Results for point defects in crystals that contain manganese: distance to the site's neighbours and change in volume per atom

We calculate distance to the site's neighbours and change in volume per atom for 10 point defects in crystals that contain manganese with PET-OMat-S, using UPET 0.3.1, and list them below.

```
crystal   crystal structure                      defect  mean distance to neighbours (Å)  change in volume (%)
CsMnF3     cubic perovskite  Al-doped, cell of 30 atoms                           1.8754                  −1.3
V2Mn2O7                C2/m                      25% Ti                           1.8629                  −1.1
MnS2                   Pa-3                      25% Fe                           2.2743                  −1.0
MnZn              CsCl type  Cu-doped, cell of 32 atoms                           2.5842                  −0.2
MnZnS2                 P3m1  Ag-doped, cell of 36 atoms                           2.5181                  −0.2
MnGaNi             P6_3/mmc  Cr-doped, cell of 36 atoms                           2.6810                  −0.1
MnNi9Pt2               Cmmm  Ag-doped, cell of 24 atoms                           2.6025                   0.5
MnPt3            Cu3Au type  Pb-doped, cell of 32 atoms                           2.8732                   2.2
Mn2P                  P-62m                    16.7% Se                           2.5075                   3.1
Mn2SeS                 R-3m   I-doped, cell of 28 atoms                           2.8998                   4.7
```

The largest change in volume per atom belongs to I-doped Mn2SeS (4.7 %), the smallest to Al-doped CsMnF3 (−1.3 %). As a rule, where the change in volume per atom is larger, the distance to the site's neighbours is larger too. Compare Mn2P with 16.7% Se with Cr-doped MnGaNi: the change in volume per atom of Mn2P with 16.7% Se is larger at 3.1 % (against −0.1 %), but its distance to the site's neighbours of 2.5075 Å is smaller than the 2.6810 Å of Cr-doped MnGaNi.